Below are surface energy and work function of 10 films with (110) faces that contain rhodium. We calculated them with GPAW 26.7.0 at the PBEsol level.

\begin{tabular}{lrrrr}
\hline
crystal & crystal structure & film & surface energy (J/m²) & work function (eV) \\
\hline
Al2RhRu(110) & P4/mmm & 4.2 Å & 2.513 & 4.84 \\
PtRh(110) & P4/mmm & 9.6 Å & 2.504 & 5.49 \\
Fe2CoRh(110) & Heusler & 8.2 Å & 2.342 & 4.95 \\
MnRh(110) & CsCl type & 12.7 Å & 2.275 & 4.62 \\
TiAlCoRh(110) & P4mm & 4.2 Å & 1.984 & 4.65 \\
Al2NiRh(110) & P4/mmm & 10.4 Å & 1.830 & 4.83 \\
YRh(110) & CsCl type & 7.2 Å & 1.460 & 3.74 \\
LiAl2Rh(110) & Heusler & 8.5 Å & 1.452 & 3.82 \\
InRh(110) & CsCl type & 13.5 Å & 1.231 & 4.75 \\
RhPb(110) & CsCl type & 7.0 Å & 0.507 & 4.26 \\
\hline
\end{tabular}

- Al2RhRu(110) has the highest surface energy here (2.513 J/m²). RhPb(110) has the lowest (0.507 J/m²).
- A higher surface energy mostly goes with a larger work function here.
- MnRh(110) breaks the pattern when set beside Al2NiRh(110). Its surface energy is higher (2.275 J/m² against 1.830 J/m²). Its work function, however, is smaller (4.62 eV against 4.83 eV).